## The maximum atomic spin moment and distance to the site's neighbours of point defects in crystals that contain titanium

The table below lists the maximum atomic spin moment and distance to the site's neighbours of 7 point defects in crystals that contain titanium, which I calculated with PBE in the unnamed plane-wave code.

```
crystal    crystal structure                                                              defect  max. spin moment of an atom (μB)  mean distance to neighbours (Å)
BaTiO3                  Cmm2  N-doped, +2.4% biaxial strain in the (110) plane, cell of 30 atoms                              0.55                             2.04
Ti3Cr2N5                R-3m                                                             6.67% C                              2.17                             2.10
ZrTiS4                  Pmmn                                          Fe-doped, cell of 24 atoms                              2.80                             2.40
TiSiC2                   R3m                                          As-doped, cell of 48 atoms                              0.09                             2.42
La2Ti2O7              Cmc2_1                                          Ce-doped, cell of 44 atoms                              0.73                             2.46
Ti2Br3Cl3                  –                                   Ru-doped, sheet, cell of 32 atoms                              0.77                             2.47
TiCl3                      –                                   Sn-doped, sheet, cell of 32 atoms                              0.76                             2.76
```

Of the crystals in the table, Sn-doped TiCl3 has the largest distance to the site's neighbours (2.76 Å) and N-doped BaTiO3 the smallest (2.04 Å). Here distance to the site's neighbours and maximum atomic spin moment do not follow each other in any obvious way. With 2.40 Å and 2.42 Å, Fe-doped ZrTiS4 and As-doped TiSiC2 are almost equal in distance to the site's neighbours. Their maximum atomic spin moment, however, is 2.80 μB and 0.09 μB.